**Results for mean nearest-neighbour distance and density of states near the Fermi level of films with (11-20) faces**

This table contains 11 films with (11-20) faces. Their mean nearest-neighbour distance and density of states near the Fermi level were computed in VASP with r2SCAN.

```
crystal         crystal structure    film  mean nearest-neighbour distance (Å)  DOS within 0.2 eV of the Fermi level (states/eV per atom)
Lu(11-20)                     hcp  10.4 Å                                3.334                                                      1.709
TiTaCN(11-20)                 R3m   6.1 Å                                2.052                                                      0.418
TaSi2C3(11-20)               P3m1   8.5 Å                                1.798                                                      0.313
TiNbC2(11-20)                R-3m   4.6 Å                                2.146                                                      0.523
ZrTi2(11-20)                P-6m2  11.7 Å                                2.770                                                      1.404
BaAlSi(11-20)               P-6m2  10.7 Å                                2.811                                                      0.545
MgReN2(11-20)            P6_3/mmc   4.3 Å                                1.893                                                      0.429
NbSiC2(11-20)                 R3m   8.0 Å                                1.902                                                      0.249
WMoC2(11-20)                P-6m2   5.8 Å                                2.091                                                      0.541
LiMoC2(11-20)                R-3m   9.2 Å                                1.994                                                      0.379
MoP(11-20)                WC type   4.8 Å                                2.400                                                      0.348
```

- The highest density of states near the Fermi level in the table is found for Lu(11-20) (1.709 states/eV per atom), the lowest for NbSiC2(11-20) (0.249 states/eV per atom).
- A tendency is seen for the mean nearest-neighbour distance to rise with the density of states near the Fermi level: a higher density of states near the Fermi level mostly goes with a larger mean nearest-neighbour distance.
- An exception is found in MgReN2(11-20) and MoP(11-20): the density of states near the Fermi level of MgReN2(11-20) is higher (0.429 states/eV per atom against 0.348 states/eV per atom), yet its mean nearest-neighbour distance is smaller (1.893 Å against 2.400 Å).
- A mean density of states near the Fermi level of 0.404 states/eV per atom is found for the 6 crystals that contain carbon, compared with 0.887 states/eV per atom for the rest.
- For BaAlSi(11-20) and WMoC2(11-20), the densities of states near the Fermi level of 0.545 states/eV per atom and 0.541 states/eV per atom are close, whereas the mean nearest-neighbour distances, 2.811 Å and 2.091 Å, are not.